## Computed surface energy and mean nearest-neighbour distance for films that contain silicon

Using CP2K, the surface energy and mean nearest-neighbour distance were calculated at the LDA level for 11 films that contain silicon, and the values are summarised in the following table.

```
crystal          crystal structure    film  surface energy (J/m²)  mean nearest-neighbour distance (Å)
TiMoSi4(110)                  F222   6.1 Å                    2.8                                 2.42
TiSi2(100)                    Fddd   4.8 Å                    2.3                                 2.42
CoSi(001)                    P2_13   4.4 Å                    2.3                                 2.24
Co3Ni2Si10(001)               C2/m   8.0 Å                    2.2                                 2.27
ZrTiSi2(100)                Pmn2_1   5.6 Å                    2.2                                 2.46
Ni2SiGe(010)                P2_1/m  10.1 Å                    2.1                                 2.24
TiSiGe(001)                   C2/c   6.5 Å                    2.1                                 2.55
CoNi2Si6(100)                 Immm   5.7 Å                    1.9                                 2.28
TiSi(010)                     Cmmm   8.2 Å                    1.5                                 2.60
SiGeO4(100)                P-42_1m   8.6 Å                    1.5                                 1.75
Si2Ge2SnC(100)                Imm2   7.5 Å                    1.4                                 2.05
```

Values of the mean nearest-neighbour distance range from 1.75 Å for SiGeO4(100) to 2.60 Å for TiSi(010). The data show no consistent trend linking the mean nearest-neighbour distance to the surface energy.